The following values of the substitution energy, change in volume per atom and distance to the site's neighbours refer to 14 point defects in crystals that contain nitrogen and were obtained from PET-MAD-S 1.6 calculations performed with UPET.

| crystal | crystal structure | defect | substitution energy (eV) | change in volume (%) | mean distance to neighbours (Å) |
|---|---|---|---|---|---|
| Sc3InN4 | Pmmm | Al-doped, cell of 32 atoms | -2.462 | -2.25 | 2.1485 |
| HfTi2CN2 | P3m1 | W-doped, cell of 24 atoms | 2.993 | -1.48 | 2.2146 |
| In2PN | P3m1 | Zn-doped, cell of 36 atoms | 0.877 | -1.30 | 2.2711 |
| WMo3N4 | P-6m2 | C-doped, cell of 32 atoms | 0.419 | 0.41 | 2.1567 |
| HfN | rock salt | Sn-doped, cell of 54 atoms | 5.745 | 0.62 | 2.2793 |
| AlN | P6_3/mmc | Ga-doped, cell of 32 atoms | 2.338 | 0.76 | 2.0175 |
| Ga3AsPN | P3m1 | S-doped, cell of 24 atoms | -0.431 | 0.89 | 2.4057 |
| TiMo7N8 | P3m1 | F-doped, cell of 32 atoms | -0.465 | 1.15 | 2.3582 |
| ScAlN2 | R-3m | Pb-doped, +2% biaxial strain in the (0001) plane, cell of 32 atoms | 7.642 | 1.18 | 2.2766 |
| Hf2TaNbN4 | P3m1 | Sb-doped, cell of 32 atoms | 5.965 | 2.35 | 2.3637 |
| HfTiCN | R3m | S-doped, cell of 28 atoms | 0.217 | 3.12 | 2.4232 |
| NbMo2CN2 | P3m1 | P-doped, cell of 24 atoms | 1.000 | 3.31 | 2.3367 |
| Ti2AlN | P6_3/mmc | Bi-doped, cell of 32 atoms | 5.321 | 3.96 | 2.7283 |
| InAlN2 | Cm | As-doped, cell of 32 atoms | 3.088 | 4.54 | 2.3747 |

Among the crystals listed, Bi-doped Ti2AlN has the largest distance to the site's neighbours, at 2.7283 Å, and Ga-doped AlN the smallest, at 2.0175 Å. Taken as a whole, the data suggest that a larger distance to the site's neighbours is usually accompanied by a larger change in volume per atom. The tendency does not hold for S-doped Ga3AsPN and P-doped NbMo2CN2. With a distance to the site's neighbours of 2.4057 Å, S-doped Ga3AsPN exceeds P-doped NbMo2CN2 (2.3367 Å) in this respect, but its change in volume per atom of 0.89 % is smaller than that of P-doped NbMo2CN2, which is 3.31 %. Of the crystals listed, 4 contain titanium. Their distance to the site's neighbours averages 2.4311 Å, while the remaining crystals average 2.2630 Å. Only neutral defects are treated, and the energies assume that atoms are exchanged with the pure elements.